The table lists distance to the site's neighbours, change in volume per atom and maximum atomic spin moment for 8 point defects in crystals that contain zirconium, all computed with PBE in VASP 6.6.1.

```
crystal	crystal structure	defect	mean distance to neighbours (Å)	change in volume (%)	max. spin moment of an atom (μB)
Zr3GeO8	I-42m	8.33% V	1.8667	-0.841	0.9
ZrHf3O8	P-4m2	8.33% Ta	2.0116	-0.116	0.7
ZrTiN2	R-3m	Fe-doped, cell of 28 atoms	2.2462	0.185	3.0
Zr3Ge3N8	R3	C-doped, cell of 28 atoms	2.0456	1.551	0.4
ZrO2	P4_2/nmc	12.5% N	2.1609	1.728	0.5
ZrTi3O8	C222	As-doped, cell of 36 atoms	2.5410	5.753	0.3
ZrNi5	F-43m	20% Pd	2.4706	7.667	0.3
ZrTiPb2O6	Pmm2	P-doped, cell of 30 atoms	2.6475	8.075	0.3
```

At 8.075 %, the change in volume per atom of P-doped ZrTiPb2O6 is the largest here. The change in volume per atom of Zr3GeO8 with 8.33% V, -0.841 %, is the smallest. Crystals with a larger distance to the site's neighbours mostly have a larger change in volume per atom too. An exception: Fe-doped ZrTiN2 has a larger distance to the site's neighbours than C-doped Zr3Ge3N8 (2.2462 Å, 2.0456 Å), and still its change in volume per atom is smaller (0.185 %, 1.551 %).